# Calculated Young's modulus, Debye temperature, density and bulk modulus of crystals that contain cadmium

Below are 17 crystals that contain cadmium with their Young's modulus, Debye temperature, density and bulk modulus. All values are calculated, with PET-MAD-S 1.6 in UPET 0.3.1.

| crystal | Young's modulus (GPa) | elastic Debye temperature (K) | density (g/cm³) | bulk modulus (GPa) |
|---|---|---|---|---|
| Cd5Pb3Te8 (Cm) | 24.7 | 121.96 | 6.36 | 26 |
| CdHg2Te2Se (P3m1) | 29.0 | 127.66 | 7.01 | 40 |
| CdTe (wurtzite) | 35.7 | 156.37 | 5.66 | 38 |
| CdCu2SnTe4 (Aem2) | 40.6 | 170.97 | 5.92 | 44 |
| CdSnSb2 (I-42d) | 49.7 | 186.98 | 5.65 | 42 |
| Al3Ga3Cd2 (P-4m2) | 36.2 | 189.57 | 5.89 | 67 |
| Cd3Pd (Cu3Au type) | 65.1 | 196.17 | 9.88 | 85 |
| MgCdSe2 (P-6m2) | 41.0 | 202.32 | 4.68 | 52 |
| Mg3CdTe3S (Pmm2) | 39.2 | 202.78 | 4.04 | 41 |
| Ba2Cd2BiAsF2 (P4mm) | 56.4 | 204.68 | 6.77 | 41 |
| ZnCdSe2 (Pmc2_1) | 55.8 | 222.57 | 5.44 | 54 |
| CdCu2SnSe2S2 (Pc) | 58.5 | 239.44 | 5.28 | 63 |
| Zn4CdTeSe4 (R3m) | 63.1 | 240.19 | 5.44 | 54 |
| CdCu2SnSe2S2 (P1) | 59.9 | 242.58 | 5.28 | 62 |
| Mg3Zn4Cd2Se9 (Cm) | 56.5 | 243.79 | 4.66 | 53 |
| MgZn2CdSe2S2 (P-42m) | 63.4 | 273.48 | 4.36 | 60 |
| Al3Cd (P-6m2) | 56.8 | 274.64 | 4.57 | 76 |

The density ranges from 4.04 g/cm³ for Mg3CdTe3S to 9.88 g/cm³ for Cd3Pd. The Debye temperature and the density tend to move in opposite directions, with some exceptions. One deviation concerns Ba2Cd2BiAsF2 and CdSnSb2: with 204.68 K against 186.98 K, Ba2Cd2BiAsF2 has the higher Debye temperature, yet its density, 6.77 g/cm³, is higher than the 5.65 g/cm³ of CdSnSb2. I split the table into the 4 crystals that contain magnesium and the others. The mean density is 4.44 g/cm³ for the first group and 6.09 g/cm³ for the second. With a Debye temperature of 202.78 K for Mg3CdTe3S and 204.68 K for Ba2Cd2BiAsF2, the two are close in Debye temperature. Their density, however, is 4.04 g/cm³ and 6.77 g/cm³.